This table covers 8 crystals that contain carbon. It shows minimum direct gaps. These were computed with rSCAN, using GPAW 26.7.0. Geometry: relaxed with rev-vdW-DF2 before the calculations shown here. Unlike the other columns, the mean atomic mass is not computed. The formula gives it.

```
crystal         mean atomic mass (u)  minimum direct gap (eV)
GeC (P6_3/mmc)                  42.3                      0.7
SnC (P6_3/mmc)                  65.4                      0.3
GeSiC2 (P-6m2)                  31.2                      1.8
SiSnC2 (P-6m2)                  42.7                      0.8
GeC (P-6m2)                     42.3                      1.8
Al2TlPC (P4mm)                  60.3                      1.0
ZrPbCO (P3m1)                   81.6                      0.5
SiC (P6_3/mmc)                  20.0                      1.2
```

Compare minimum direct gap and mean atomic mass. In most cases, the crystal with the larger minimum direct gap has the lower mean atomic mass. The tendency does not hold for Al2TlPC and GeC (P6_3/mmc). The minimum direct gap is 1.0 eV for Al2TlPC and 0.7 eV for GeC (P6_3/mmc). The mean atomic mass is 60.3 u for Al2TlPC and 42.3 u for GeC (P6_3/mmc), so higher for Al2TlPC. Going down a group gives this series: SiC 1.2 eV, GeC (P6_3/mmc) 0.7 eV, SnC 0.3 eV. Each step decreases the minimum direct gap.